## Volume per atom and minimum direct gap of crystals of space group P4/mmm that contain oxygen: Calculated Values

Calculated with AM05 in SIESTA, the volume per atom and minimum direct gap of 8 crystals of space group P4/mmm that contain oxygen are collected in the table below. The mean atomic mass is not a calculated result but follows from the formula.

| crystal | mean atomic mass (u) | volume per atom (Å³) | minimum direct gap (eV) |
|---|---|---|---|
| BaSrHf2O6 | 67.8 | 14.10 | 3.81 |
| BaSr2Hf3O9 | 66.1 | 14.00 | 3.85 |
| Sr2InAgO4 | 57.7 | 17.82 | 1.61 |
| BaCaSn2O6 | 51.1 | 13.82 | 0.74 |
| CaTi2PbO6 | 43.9 | 11.82 | 2.05 |
| BaSrTi2O6 | 41.7 | 12.26 | 2.02 |
| Ca2ZrSnO6 | 38.6 | 13.54 | 3.44 |
| Ca2TiSnO6 | 34.3 | 12.36 | 2.46 |

Where the volume per atom is larger, the mean atomic mass is usually higher too. Ca2ZrSnO6 and CaTi2PbO6 run against this tendency: Ca2ZrSnO6 has the larger volume per atom (13.54 Å³ against 11.82 Å³), yet its mean atomic mass is lower, 38.6 u against 43.9 u. Averaged over the 3 crystals that contain titanium, the volume per atom is 12.15 Å³, against 14.66 Å³ for the rest.